The density, net spin moment per atom and mean nearest-neighbour distance of crystals of three elements as calculated

The density, net spin moment per atom and mean nearest-neighbour distance shown in the table for 7 crystals of three elements are not measured but computed, using PBEsol as implemented in the unnamed code. While the other values are calculated, the mean atomic mass simply follows from the chemical formula of each crystal.

```
crystal    structure  mean atomic mass (u)  density (g/cm³)  net moment per atom (μB)  mean nearest-neighbour distance (Å)
InCo2Cu           Cm                 74.06              9.5                     0.652                               2.4774
MnCo2Ni         P3m1                 57.87              9.4                     0.608                               2.4051
MgV2O4        spinel                 27.17              4.3                     0.541                               1.9648
Co2NiSn       P4/mmm                 73.82              9.9                     0.530                               2.5896
Cu5As2O10        P-1                 36.92              5.3                     0.176                               1.7846
Hf3VO8         P-4m2                 59.53              9.4                     0.083                               2.0207
ZnCoO2         P-4m2                 39.08              5.7                     0.000                               1.9439
```

A general trend links the two properties, in that a higher mean atomic mass usually comes with a higher density. Compare InCo2Cu with Co2NiSn: InCo2Cu has the higher mean atomic mass, 74.06 u against 73.82 u, while its density of 9.5 g/cm³ is lower than the 9.9 g/cm³ of Co2NiSn. Comparing InCo2Cu with Co2NiSn, we find that InCo2Cu is less dense even though its atoms are heavier on average. Its atoms simply take up more room, at 13.011 Å³ against 12.408 Å³, and since density is the mean atomic mass over the volume per atom, this difference in volume outweighs the difference in mass. Averaged over the 4 crystals that contain oxygen, the density comes to 6.2 g/cm³. The remaining crystals give a mean of 9.6 g/cm³. The two ends of the table in density are Co2NiSn, with 9.9 g/cm³, and MgV2O4, with 4.3 g/cm³, the former having the highest density and the latter the lowest density.